Each of the 13 crystals that contain boron in the table was calculated with PBE+D3(BJ) in GPAW, and the table gives the resulting density of states near the Fermi level and formation energy.

\begin{tabular}{lrrr}
\hline
crystal & structure & DOS within 0.2 eV of the Fermi level (states/eV per atom) & formation energy (eV/atom) \\
\hline
AlB3SbN3 & P3m1 & 0.11 & -0.50 \\
ScB3N4 & Pmm2 & 0.14 & -0.50 \\
AlB3P2N2 & P3m1 & 0.23 & -0.21 \\
InB3N4 & Pmm2 & 0.12 & -0.09 \\
InB3P2N2 & P3m1 & 0.29 & -0.03 \\
B3SbN4 & Imm2 & 0.22 & -0.01 \\
B3SbN4 & Pmm2 & 0.24 & -0.01 \\
B2TeS2 & P-3m1 & 0.28 & 0.04 \\
B4SbN3 & Imm2 & 0.30 & 0.15 \\
B4SbN3 & Pmm2 & 0.29 & 0.15 \\
B2SbN & Cmm2 & 0.23 & 0.63 \\
AlBAs2 & P-6m2 & 0.07 & 0.74 \\
InB3N4 & P-6m2 & 0.08 & 0.85 \\
\hline
\end{tabular}

Knowing the formation energy of a crystal in this set says little about its density of states near the Fermi level.

The calculations describe the crystals as given, but they cannot show whether each one can be made, and some have so far existed only on paper.